## Crystals that contain cadmium: band gap and mean nearest-neighbour distance

The following table contains calculated values: the band gap and mean nearest-neighbour distance of 9 crystals that contain cadmium, obtained with LDA+U in VASP. The mean atomic mass is included for reference. It is derived from the formula, not from the calculations.

| crystal | structure | band gap (eV) | mean atomic mass (u) | mean nearest-neighbour distance (Å) |
|---|---|---|---|---|
| CdO | rock salt | 0.00 | 64.2 | 2.328 |
| CdO | wurtzite | 0.00 | 64.2 | 2.166 |
| HgCdSe2 | Cm | 0.00 | 117.7 | 2.617 |
| CdCuAgSnSe4 | I-4 | 0.00 | 89.8 | 2.443 |
| CdS | wurtzite | 1.03 | 72.2 | 2.500 |
| CdMoSnO6 | P312 | 1.99 | 47.0 | 1.978 |
| CdMoSiO6 | P312 | 2.05 | 36.9 | 1.851 |
| HfCdMoO6 | P312 | 2.33 | 53.6 | 1.972 |
| RbCdF3 | cubic perovskite | 2.93 | 51.0 | 2.352 |

Of the crystals listed, HgCdSe2 has the largest mean nearest-neighbour distance, 2.617 Å, and CdMoSiO6 the smallest, 1.851 Å. As the mean atomic mass increases, the mean nearest-neighbour distance mostly increases too. CdO (wurtzite) and RbCdF3 form an exception: with mean atomic mass values of 64.2 u and 51.0 u, the mean nearest-neighbour distance of CdO (wurtzite) (2.166 Å) is smaller than that of RbCdF3 (2.352 Å).